Table of maximum atomic spin moment and band gap for crystals that contain manganese

The following 13 crystals that contain manganese were calculated with PBEsol+U. The program was VASP. The table shows their maximum atomic spin moment and band gap. The crystal structures had been relaxed beforehand with r2SCAN. The mean atomic mass depends only on the formula. It is therefore not an outcome of the calculations.

| crystal | structure | max. spin moment of an atom (μB) | mean atomic mass (u) | band gap (eV) |
|---|---|---|---|---|
| MnPbSbF | P4/nmm | 4.417 | 101 | 0.22 |
| BaMnSbF | P4/nmm | 4.442 | 83 | 1.02 |
| Mn2Cd4Se3S3 | P3m1 | 4.576 | 74 | 0.52 |
| SrMnSbF | P4/nmm | 4.424 | 71 | 1.02 |
| MnTlF3 | cubic perovskite | 4.644 | 63 | 3.28 |
| CaMnSbF | P4/nmm | 4.384 | 59 | 0.76 |
| SrMn2BiO6 | I4mm | 3.544 | 50 | 0.00 |
| La2MnGaO6 | R-3 | 3.951 | 50 | 0.00 |
| Cs4MnNi3F12 | R-3m | 4.688 | 50 | 3.60 |
| RbMnF3 | cubic perovskite | 4.639 | 39 | 4.09 |
| Li2MnSnS4 | Pc | 4.512 | 39 | 1.90 |
| MnO2 | P4_2nm | 2.982 | 29 | 0.59 |
| MnCO3 | R-3c | 4.649 | 23 | 3.86 |

A trend is visible. Crystals with a larger maximum atomic spin moment mostly show a larger band gap. Not every pair follows this. Mn2Cd4Se3S3 has a maximum atomic spin moment of 4.576 μB, and SrMnSbF one of 4.424 μB. The band gap of Mn2Cd4Se3S3 is smaller, however, at 0.52 eV compared with 1.02 eV. The same holds for MnPbSbF and MnO2. The maximum atomic spin moment of MnPbSbF is 4.417 μB, and that of MnO2 is 2.982 μB. Thus MnPbSbF has the larger maximum atomic spin moment. Its band gap of 0.22 eV is nevertheless smaller than the 0.59 eV of MnO2. A similar maximum atomic spin moment does not imply a similar band gap. For Mn2Cd4Se3S3 the values are 4.576 μB and 0.52 eV. For RbMnF3 they are 4.639 μB and 4.09 eV.